Below are volume per atom and density for 9 crystals with the rutile structure. The values come from r2SCAN calculations run in VASP. The mean atomic mass is not a calculated result. It follows from the formula.

```
crystal  volume per atom (Å³)  mean atomic mass (u)  density (g/cm³)
SnTe2                    35.7                124.64             5.80
BiSe2                    31.8                122.31             6.38
AsTe2                    31.5                110.04             5.80
TiTe2                    28.6                101.02             5.86
PtSe2                    21.9                117.67             8.91
PbF2                     20.4                 81.73             6.64
PtS2                     18.6                 86.40             7.73
TlO2                     14.2                 78.79             9.19
SiO2                      7.8                 20.03             4.27
```

Mostly, the mean atomic mass is higher in crystals whose volume per atom is larger. The tendency does not always hold. For AsTe2, the volume per atom is larger than for PtSe2 (31.5 Å³ against 21.9 Å³), and still its mean atomic mass is lower (110.04 u against 117.67 u). Averaged over the 3 crystals that contain tellurium, the volume per atom comes to 31.9 Å³. Over the others it comes to 19.1 Å³.